The table below lists the shear modulus and bulk modulus of 7 crystals of space group I-4m2 that contain selenium, calculated with PET-OMAD-S in UPET. The mean atomic mass column needs no calculation of the crystal. The formula fixes it.

```
crystal     shear modulus (GPa)  bulk modulus (GPa)  mean atomic mass (u)
LiIn2BiSe2                  9.8                  32                100.58
Cd2HgTe2Se                 12.3                  43                126.60
ZnHg2SeS2                  17.2                  60                101.61
In2AgAsSe2                 17.2                  52                 95.06
BeCd2Se3                   20.9                  58                 78.46
Zn2CdSe3                   22.6                  58                 80.01
Ga2CuPSe2                  33.4                  72                 65.32
```

In most cases a crystal with a higher shear modulus than another also has a higher bulk modulus. ZnHg2SeS2 and BeCd2Se3 break the rule: BeCd2Se3 has a higher shear modulus (20.9 GPa against 17.2 GPa) and still a lower bulk modulus (58 GPa against 60 GPa). The highest shear modulus in the table belongs to Ga2CuPSe2 (33.4 GPa), the lowest to LiIn2BiSe2 (9.8 GPa).